Calculations with r2SCAN, carried out in VASP, provided the density, volume per atom and maximum atomic spin moment of the 9 crystals that contain oxygen given in the table. The mean atomic mass is not a calculated quantity. It follows directly from the chemical formula.

```
crystal    structure  density (g/cm³)  volume per atom (Å³)  mean atomic mass (u)  max. spin moment of an atom (μB)
LaTiAl2O6       Imm2            5.489                10.188                  33.7                             0.907
TiFeO3           R3c            4.892                10.300                  30.3                             3.742
NaMnO2          C2/m            4.242                10.757                  27.5                             3.708
Zr2HfVO8        Amm2            6.888                10.845                  45.0                             1.030
YCrO3           Pnma            5.708                10.991                  37.8                             2.824
KMnCO3F        P-6m2            3.153                13.020                  24.7                             4.626
Ce2CuO4       I4/mmm            7.253                13.336                  58.3                             0.696
YNbMn2O6          Cc            4.775                13.481                  38.8                             4.486
Ca2FeClO3     P4/nmm            3.614                14.406                  31.3                             3.944
```

With 4.626 μB, KMnCO3F has the largest maximum atomic spin moment of all crystals in the table, whereas the maximum atomic spin moment of Ce2CuO4 is smallest, at 0.696 μB. The densities and maximum atomic spin moments in the table are broadly anticorrelated: crystals with a higher density mostly show a smaller maximum atomic spin moment.

This trend is not followed by TiFeO3 and NaMnO2. For TiFeO3, the density is 4.892 g/cm³ and the maximum atomic spin moment is 3.742 μB, while for NaMnO2 they are 4.242 g/cm³ and 3.708 μB. Thus the density of TiFeO3 is higher, but its maximum atomic spin moment is larger. A mean maximum atomic spin moment of 4.273 μB is obtained for the 3 crystals that contain manganese, compared with 2.191 μB for the rest.